Density of states near the Fermi level and maximum shift of a host atom of point defects in crystals that contain tellurium

The following table covers 7 point defects in crystals that contain tellurium and gives their density of states near the Fermi level and maximum shift of a host atom as calculated with PBEsol in Quantum ESPRESSO 7.5.

```
crystal	crystal structure	defect	DOS within 0.4 eV of the Fermi level (states/eV per atom)	max. shift of a host atom (Å)
PdTe	NiAs type	Pd vacancy, cell of 31 atoms	0.51	0.105
PtTe	R-3m	Pt interstitial, cell of 29 atoms	0.45	0.118
Nb5Te4	I4/m	Te vacancy, cell of 26 atoms	0.68	0.136
MnTe	NiAs type	Mn interstitial, cell of 33 atoms	0.91	0.162
PdTeSe	P3m1	H interstitial, cell of 28 atoms	0.42	0.385
TlCu2Te2	I4/mmm	Cu-on-Tl antisite, cell of 25 atoms	0.37	0.506
AlCuTe2	P-3m1	Cu-on-Te antisite, cell of 36 atoms	0.25	1.194
```

The Mn interstitial in MnTe has the highest density of states near the Fermi level in the table, at 0.91 states/eV per atom, and the Cu-on-Te antisite in AlCuTe2 the lowest, at 0.25 states/eV per atom. A larger maximum shift of a host atom usually goes with a lower density of states near the Fermi level in this set. One exception is the Mn interstitial in MnTe compared with the Pd vacancy in PdTe. Its maximum shift of a host atom is larger (0.162 Å against 0.105 Å), while its density of states near the Fermi level is higher (0.91 states/eV per atom against 0.51 states/eV per atom).